# Table of formation energy and mean nearest-neighbour distance for crystals of three elements

The table below lists the formation energy and mean nearest-neighbour distance of 13 crystals of three elements, calculated with PET-OMat-S in UPET 0.3.1.

| crystal | structure | formation energy (eV/atom) | mean nearest-neighbour distance (Å) |
|---|---|---|---|
| Nb3Te5Se | Cm | -0.44 | 2.727 |
| TiNbAl6 | P4/mmm | -0.41 | 2.721 |
| MnAlPt2 | Heusler | -0.70 | 2.682 |
| HgPbS2 | P3m1 | -0.24 | 2.667 |
| AlCu2Ag | Heusler | -0.07 | 2.632 |
| AlCuMo2 | P4/mmm | -0.01 | 2.629 |
| Fe5Ni3Pt2 | P4/mmm | -0.10 | 2.544 |
| TaNbCo6 | P-6m2 | -0.21 | 2.502 |
| VPt2Si | P2_1/m | -0.44 | 2.463 |
| CrIr3Si4 | R3 | -0.48 | 2.353 |
| Hf2TaN3 | P-6m2 | -1.37 | 2.261 |
| Ga3Ni9C | P4/mmm | -0.23 | 2.248 |
| Ge3Sn3N8 | R3 | 0.18 | 1.907 |

Within this set, the formation energy does not follow the mean nearest-neighbour distance in any clear way. Compare Hf2TaN3 and Ga3Ni9C. Their mean nearest-neighbour distances are close (2.261 Å and 2.248 Å), while their formation energies are not (-1.37 eV/atom and -0.23 eV/atom). At one end of the mean nearest-neighbour distance range stands Nb3Te5Se with 2.727 Å. At the other end stands Ge3Sn3N8 with 1.907 Å.